The values of mean nearest-neighbour distance and density shown here for 13 crystals of four elements come from PBE calculations carried out in VASP 6.6.1. No calculation is needed for the mean atomic mass, which is fixed by the chemical formula.

| crystal | structure | mean atomic mass (u) | mean nearest-neighbour distance (Å) | density (g/cm³) |
|---|---|---|---|---|
| ZnCdSn2Sb4 | Aem2 | 112.78 | 2.739 | 5.423 |
| NiPd2IrGe2 | P-4m2 | 101.50 | 2.455 | 11.301 |
| HfNbW2Si4 | Pmm2 | 93.93 | 2.592 | 9.775 |
| ZrPbSeO2 | P4mm | 81.88 | 2.306 | 6.771 |
| Sc2FeCoRh2 | C2/m | 68.42 | 2.583 | 7.430 |
| AlGaCu2Se4 | P-3m1 | 67.46 | 2.355 | 4.837 |
| Ga6As3P2N | P31m | 59.92 | 2.245 | 4.877 |
| Ba2RuSnO6 | Fm-3m | 59.04 | 2.217 | 6.964 |
| Cs2KInF6 | Fm-3m | 53.37 | 2.411 | 4.213 |
| Hf2SiSnO8 | Cmmm | 52.65 | 1.930 | 7.639 |
| Ce2ZrCoO6 | Fm-3m | 52.64 | 2.116 | 6.943 |
| K2NbSbO6 | P4/mmm | 38.89 | 2.174 | 4.970 |
| Al2Ga2P3N | C2 | 37.54 | 2.129 | 3.476 |

Broadly speaking, crystals whose mean nearest-neighbour distance is larger mostly have a higher mean atomic mass too. One exception is Cs2KInF6 against ZrPbSeO2: Cs2KInF6 has the larger mean nearest-neighbour distance (2.411 Å against 2.306 Å), yet its mean atomic mass is lower, at 53.37 u compared with 81.88 u. The mean nearest-neighbour distance ranges from 1.930 Å for Hf2SiSnO8 up to 2.739 Å for ZnCdSn2Sb4.

Bear in mind that such calculations cannot tell us whether each of these crystals can be made, and some exist only on paper.